I calculated the effective hole mass and mean nearest-neighbour distance of 9 crystals of space group P-6m2 with r2SCAN+rVV10 in VASP, and the table below lists the results.

\begin{tabular}{lrr}
\hline
crystal & hole mass (mₑ) & mean nearest-neighbour distance (Å) \\
\hline
MoTeSe & 0.99 & 2.6295 \\
ZnSnTe2 & 0.62 & 2.7374 \\
W3MoO8 & 0.48 & 2.0390 \\
ScPbPCl2 & 1.29 & 2.7523 \\
GaBAsN & 0.19 & 1.8952 \\
WMoO4 & 0.49 & 2.0356 \\
MoSeS & 0.81 & 2.4682 \\
WMoSe2S2 & 0.78 & 2.4683 \\
B2AsN & 0.11 & 1.7547 \\
\hline
\end{tabular}

As a rule, a larger mean nearest-neighbour distance goes with a larger effective hole mass in this table. Compare ZnSnTe2 with MoSeS: the first has the larger mean nearest-neighbour distance (2.7374 Å against 2.4682 Å) and still the smaller effective hole mass (0.62 mₑ against 0.81 mₑ). Of all entries, ScPbPCl2 comes out with the largest mean nearest-neighbour distance (2.7523 Å), while B2AsN has the smallest (1.7547 Å). ZnSnTe2 and ScPbPCl2 have nearly the same mean nearest-neighbour distance (2.7374 Å and 2.7523 Å), but clearly different values of effective hole mass: 0.62 mₑ and 1.29 mₑ.